Below are calculated density of states near the Fermi level and work function for 7 films that contain zirconium. Method: LDA, program: CP2K. The crystal structures were relaxed with r2SCAN beforehand.

| crystal | crystal structure | film | DOS within 0.2 eV of the Fermi level (states/eV per atom) | work function (eV) |
|---|---|---|---|---|
| ZrC(001) | rock salt | 9.3 Å | 0.18 | 4.4 |
| Zr2Ni(101) | I4/mcm | 8.0 Å | 1.26 | 3.8 |
| ZrFe6Ge4(0001) | R-3m | 13.1 Å | 0.87 | 4.9 |
| ZrTiN2(11-20) | P-6m2 | 7.6 Å | 0.52 | 3.8 |
| ZrAl3(100) | I4/mmm | 6.0 Å | 0.72 | 4.5 |
| Zr6GeBi2(10-10) | P-62m | 13.2 Å | 0.86 | 4.1 |
| ZrAg(110) | P4/nmm | 9.7 Å | 0.81 | 4.4 |

The density of states near the Fermi level runs from 0.18 states/eV per atom for ZrC(001) up to 1.26 states/eV per atom for Zr2Ni(101). I don't see any clear relation between work function and density of states near the Fermi level in this table.